For 7 crystals of three elements, the volume per atom and density were calculated with PBE using the unnamed plane-wave code. The results are tabulated below.

| crystal | structure | volume per atom (Å³) | density (g/cm³) |
|---|---|---|---|
| Ga2BAs3 | Amm2 | 20.9 | 5.0 |
| SrIn4O3 | Im-3m | 20.3 | 6.1 |
| RbWF3 | cubic perovskite | 18.3 | 5.9 |
| Zn3SnN2 | Immm | 16.8 | 5.6 |
| Al4CoNi3 | P4/mmm | 12.0 | 5.9 |
| PdGe3O4 | Im-3m | 11.9 | 6.8 |
| Al3BN2 | P6/mmm | 10.3 | 3.2 |

No clear tendency linked the density to the volume per atom among these crystals. For the densities, the mean atomic mass in u was divided by the volume per atom in Å³. Multiplying by 1.6605 converted the result to g/cm³. The density was highest for PdGe3O4 (6.8 g/cm³) and lowest for Al3BN2 (3.2 g/cm³).